A table of single layers: ionisation energy, electron affinity, band gap and mean nearest-neighbour distance

The table brings together 7 single layers and their ionisation energy, electron affinity, band gap and mean nearest-neighbour distance, every figure the result of a calculation with AM05, run in Quantum ESPRESSO 7.5.

```
crystal  ionisation energy (eV)  electron affinity (eV)  band gap (eV)  mean nearest-neighbour distance (Å)
PtSe2                      5.69                     4.3           1.44                               2.4939
Zr3HfS8                    6.29                     5.3           1.02                               2.5406
PtTe2                      4.75                     3.9           0.81                               2.6738
MoTe2                      4.86                     3.6           1.21                               2.7048
PtS2                       6.25                     4.4           1.80                               2.3745
C                          4.36                     4.3           0.00                               1.4199
HfSnS4                     6.45                     6.2           0.27                               2.5403
```

The electron affinity spans the range from 3.6 eV for MoTe2 to 6.2 eV for HfSnS4. As a loose trend, the electron affinity is larger in those crystals whose ionisation energy is higher. The trend is not without exceptions. The ionisation energy of MoTe2 is higher than that of C, 4.86 eV compared with 4.36 eV, but the electron affinity of MoTe2 is smaller: 3.6 eV against 4.3 eV. Averaged over the 3 crystals that contain sulfur, the electron affinity is 5.3 eV. For the others, it is 4.0 eV.